Crystals of three elements compared by densities of states near the Fermi level

The table collects calculated densities of states near the Fermi level for 17 crystals of three elements. The method was vdW-DF-cx, and the program SIESTA 5.4.2. Before these calculations, the structures were relaxed with r2SCAN. The mean atomic mass is not a result of the calculations. It follows directly from the chemical formula.

| crystal | DOS within 0.2 eV of the Fermi level (states/eV per atom) | mean atomic mass (u) |
|---|---|---|
| SrPt6B2 (P6/mmm) | 0.27 | 142 |
| Hf3Ti3N4 (R32) | 0.41 | 74 |
| LaCuO3 (cubic perovskite) | 0.23 | 50 |
| VSiC2 (P6_3mc) | 0.50 | 26 |
| Ni3Au3Sn2 (Pm) | 0.54 | 126 |
| HfPdGe (P4/nmm) | 0.71 | 119 |
| Ta4CN2 (I4/mmm) | 0.41 | 109 |
| Hf3Nb3C4 (P3m1) | 0.62 | 86 |
| TiMoN2 (P6_3/mmc) | 0.43 | 43 |
| YPt6B2 (P6/mmm) | 0.28 | 142 |
| HfTi3Si4 (Pmmm) | 0.57 | 54 |
| TaNb4Ru5 (P2/m) | 0.69 | 106 |
| Ta2SiC (R-3m) | 0.65 | 100 |
| Zr4HfN5 (Immm) | 0.31 | 61 |
| TiIrSi2 (Pmc2_1) | 0.61 | 74 |
| SiGeC (C2/m) | 0.06 | 38 |
| Ti4CN2 (I4/mmm) | 0.60 | 33 |

There is no obvious connection here between density of states near the Fermi level and mean atomic mass. The highest density of states near the Fermi level in the table belongs to HfPdGe, at 0.71 states/eV per atom, and the lowest to SiGeC, at 0.06 states/eV per atom.